# Computed volume per atom and density for a set of crystals that contain boron

The volume per atom and density in this table belong to 10 crystals that contain boron and result from calculations with PBE in VASP 6.6.1. The column with the mean atomic mass follows from the formula and does not depend on the calculations.

| crystal | structure | mean atomic mass (u) | volume per atom (Å³) | density (g/cm³) |
|---|---|---|---|---|
| B2C | I4/mmm | 11.2 | 6.52 | 2.9 |
| B3P | I4/mmm | 15.9 | 8.81 | 3.0 |
| PbB2 | P4/nmm | 76.3 | 14.67 | 8.6 |
| TaAl5B | P4/mmm | 46.7 | 16.26 | 4.8 |
| MgPd3B3 | Pm-3m | 53.7 | 14.37 | 6.2 |
| Sc2BSb3 | Cmc2_1 | 77.7 | 26.80 | 4.8 |
| Zr3TiB4 | Im-3m | 45.6 | 13.18 | 5.7 |
| Hf3B2Cl4 | Immm | 77.7 | 37.29 | 3.5 |
| CaB | CsCl type | 25.4 | 17.45 | 2.4 |
| BSi2N | P6/mmm | 20.2 | 13.67 | 2.5 |

- The volume per atom is largest for Hf3B2Cl4, at 37.29 Å³, and smallest for B2C, at 6.52 Å³.
- As the mean atomic mass rises, the volume per atom tends to rise too.
- MgPd3B3 does not fit this tendency: its mean atomic mass is higher than that of CaB (53.7 u against 25.4 u), yet its volume per atom is smaller, 14.37 Å³ against 17.45 Å³.
- With mean atomic masses of 76.3 u and 77.7 u, PbB2 and Hf3B2Cl4 are close in mean atomic mass, yet their volumes per atom (14.67 Å³ against 37.29 Å³) are clearly apart.

As a rule, PBE places volumes a bit above the measured ones. The densities then fall a bit too low.